# Worked example: maximum zone-centre phonon frequency without LO shift, minimum optical phonon frequency and density of crystals that contain tellurium

The table holds calculated maximum zone-centre phonon frequency without LO shift, minimum optical phonon frequency and density for 8 crystals that contain tellurium. The method was r2SCAN, and the program was GPAW 26.7.0. The mean atomic mass needs no calculation of the crystal. The formula is enough.

```
crystal           mean atomic mass (u)  max. phonon at Γ, no LO shift (cm⁻¹)  min. optical phonon at Γ (cm⁻¹)  density (g/cm³)
CdHg3TeS3 (P3m1)                117.25                                   276                            11.02              6.9
Hg3TeS2 (P3m1)                  132.25                                   267                            10.68              7.5
Y4As2Te3 (P-6m2)                 98.70                                   220                           -39.61              5.2
ZnPbTeSe (R3m)                  119.79                                   183                            24.13              5.9
ZnCd2Te3 (Imm2)                 112.17                                   171                            34.53              5.7
TeSe3 (P4/mmm)                   91.13                                   161                            63.42              6.1
Hg2TeSe (P3m1)                  151.94                                   158                            16.38              7.7
CdHg2Te3 (P3m1)                 149.40                                   145                            19.97              7.0
```

Of all the crystals, Hg2TeSe has the highest density. It is 7.7 g/cm³. At the other end stands Y4As2Te3, with 5.2 g/cm³. As a rule, the mean atomic mass is higher in the crystals whose density is higher. The rule is not strict.

Compare TeSe3 and ZnCd2Te3. The density is higher for TeSe3, 6.1 g/cm³ against 5.7 g/cm³. Still, the mean atomic mass of TeSe3 is lower, 91.13 u against 112.17 u. Consider the volumes. Each atom in ZnCd2Te3 takes up 32.596 Å³, against 24.729 Å³ in TeSe3. That is why ZnCd2Te3 is the less dense crystal even though its atoms are heavier. Density is mean atomic mass over volume per atom. 4 crystals in the table contain mercury. Their mean density is 7.3 g/cm³. The other crystals have a mean density of 5.7 g/cm³. Look at the signs in the table. A negative frequency here is really an imaginary one. An imaginary frequency means that the structure is not stable in this form.